# Survey of crystals that contain lithium: maximum zone-centre phonon frequency without LO shift and shear modulus

Calculations with MACE-MPA-0 in MACE give the maximum zone-centre phonon frequency without LO shift and shear modulus of the 7 crystals that contain lithium listed below.

| crystal | structure | max. phonon at Γ, no LO shift (cm⁻¹) | shear modulus (GPa) |
|---|---|---|---|
| CaLiZn2 | F-43m | 294.08 | 7.4 |
| Li4Fe4BiAs3 | P4mm | 382.05 | 25.4 |
| NaLiTa2S6 | Cmmm | 402.20 | 34.7 |
| Li6IClO2 | P4/mmm | 555.67 | 29.5 |
| NaLiLa2Hf4O12 | P1 | 764.81 | 82.9 |
| KLiTa2O6 | Pmm2 | 836.51 | 78.0 |
| Na3LiAl4O8 | C2 | 848.22 | 42.6 |

The maximum zone-centre phonon frequency without LO shift ranges from 294.08 cm⁻¹ for CaLiZn2 to 848.22 cm⁻¹ for Na3LiAl4O8. The shear modulus and the maximum zone-centre phonon frequency without LO shift tend to rise together: a higher shear modulus usually comes with a higher maximum zone-centre phonon frequency without LO shift. Compare NaLiLa2Hf4O12 with Na3LiAl4O8: a higher shear modulus for NaLiLa2Hf4O12 (82.9 GPa against 42.6 GPa) comes with a lower maximum zone-centre phonon frequency without LO shift (764.81 cm⁻¹ against 848.22 cm⁻¹). For the maximum zone-centre phonon frequency without LO shift, the mean is 751.30 cm⁻¹ over the 4 crystals that contain oxygen and 359.44 cm⁻¹ over all others.